The table lists the effective electron mass, effective hole mass and mean nearest-neighbour distance of 11 sheets that contain tin, calculated with rev-vdW-DF2 in VASP.

| crystal | form | electron mass (mₑ) | hole mass (mₑ) | mean nearest-neighbour distance (Å) |
|---|---|---|---|---|
| Sn4SeS3 | single layer | 0.20 | 0.25 | 2.648 |
| ZnSnS2 | 2 layers | 0.56 | 2.09 | 2.441 |
| SnSeS | 2 layers | 0.34 | 0.40 | 2.653 |
| SnBiSbTe4 | 2 layers | 0.10 | 0.36 | 3.095 |
| SnSe | 2 layers | 0.14 | 0.19 | 2.746 |
| SnPbTe2 | 2 layers | 0.10 | 0.11 | 2.979 |
| GeSnS2 | 4 layers | 0.64 | 0.42 | 2.510 |
| Sn2TeSe | 2 layers | 0.12 | 0.09 | 2.836 |
| SnSe2 | 4 layers | 0.32 | 1.19 | 2.744 |
| PtSnSe4 | 2 layers | 0.49 | 0.41 | 2.589 |
| Ge2Sn2TeS3 | single layer | 0.23 | 0.80 | 2.563 |

Across the table, effective hole mass and effective electron mass tend to increase together: crystals with a larger effective hole mass mostly have a larger effective electron mass. SnBiSbTe4 and SnSe run counter to this trend. The effective hole mass is 0.36 mₑ for SnBiSbTe4 and 0.19 mₑ for SnSe, whereas the effective electron mass is 0.10 mₑ and 0.14 mₑ, so that the effective electron mass of SnBiSbTe4 is smaller despite its larger effective hole mass. The effective hole mass of ZnSnS2, 2.09 mₑ, is the largest effective hole mass in the set. At the other end lies Sn2TeSe, with 0.09 mₑ.